The following table summarises the change in volume per atom and distance to the site's neighbours of 9 point defects in crystals that contain iridium, each calculated with PET-OMat-S as implemented in UPET 0.3.1.

| crystal | crystal structure | defect | change in volume (%) | mean distance to neighbours (Å) |
|---|---|---|---|---|
| CrIr3 | Cu3Au type | Pt-doped, cell of 32 atoms | 0.179 | 2.720 |
| ZrHf4Ti2IrSi8 | Pm | Al-doped, cell of 32 atoms | 0.578 | 2.701 |
| Co5Ir5Ru2 | P3m1 | 20% Pt | 0.847 | 2.679 |
| IrRu3 | P-3m1 | 25% Fe | -1.271 | 2.656 |
| CaIr2 | cubic Laves | Ni-doped, cell of 24 atoms | -0.861 | 2.649 |
| Mn2IrGe | F-43m | 12.5% Sb | 1.742 | 2.641 |
| V3Ir | Pm-3n | Mn-doped, cell of 32 atoms | -0.859 | 2.629 |
| Ir3S8 | R-3 | As-doped, cell of 33 atoms | 0.368 | 2.441 |
| Ba2IrO4 | I4/mmm | Fe-doped, cell of 35 atoms | 0.042 | 2.066 |

Knowing the change in volume per atom of a crystal in this set tells one little about its distance to the site's neighbours. The change in volume per atom ranges from -1.271 % for IrRu3 with 25% Fe to 1.742 % for Mn2IrGe with 12.5% Sb.